Crystals that contain strontium, calculated effective hole mass and band gap

For 10 crystals that contain strontium, effective hole mass and band gap were calculated with revPBE+D3(BJ) using CP2K and are tabulated below. Before these calculations, each structure was relaxed with PBEsol. The mean atomic mass requires no calculation, only the formula.

\begin{tabular}{lrrrr}
\hline
crystal & structure & mean atomic mass (u) & hole mass (mₑ) & band gap (eV) \\
\hline
SrSeO3 & P2\_1/m & 42.9 & 1.9 & 3.69 \\
Sr3MgHF7 & Amm2 & 35.1 & 2.8 & 4.59 \\
SrSiN2 & Cmce & 35.9 & 0.9 & 2.79 \\
SrGa2As2 & P2\_1/c & 75.4 & 0.6 & 1.05 \\
Sr3ZnHF7 & Amm2 & 38.5 & 2.4 & 3.03 \\
Sr2SeSO6 & P-1 & 38.2 & 2.7 & 3.48 \\
Sr2SeSO6 & Pm & 38.2 & 2.9 & 3.80 \\
Ba3SrSi4N8 & Cm & 45.3 & 0.8 & 3.03 \\
SrSO3 & P2\_1/m & 33.5 & 2.2 & 4.45 \\
BaSrSi2N4 & Cmc2\_1 & 42.1 & 0.8 & 2.98 \\
\hline
\end{tabular}

The largest band gap belongs to Sr3MgHF7, at 4.59 eV. The smallest band gap belongs to SrGa2As2, at 1.05 eV. On the whole, the effective hole mass is larger where the band gap is larger.

The trend does not hold for SrSeO3 and Sr3ZnHF7. SrSeO3 has the larger band gap, 3.69 eV against 3.03 eV, but its effective hole mass is smaller, 1.9 mₑ against 2.4 mₑ. The tendency fails for SrSO3 and Sr2SeSO6 (P-1) too: although the band gap of SrSO3 (4.45 eV) is larger than that of Sr2SeSO6 (P-1) (3.48 eV), its effective hole mass (2.2 mₑ) is smaller than that of Sr2SeSO6 (P-1) (2.7 mₑ). Sr3ZnHF7 and BaSrSi2N4 have nearly the same band gap (3.03 eV and 2.98 eV) but a clearly different effective hole mass (2.4 mₑ and 0.8 mₑ).

The band gaps here, from revPBE+D3(BJ), are likely smaller than measured values.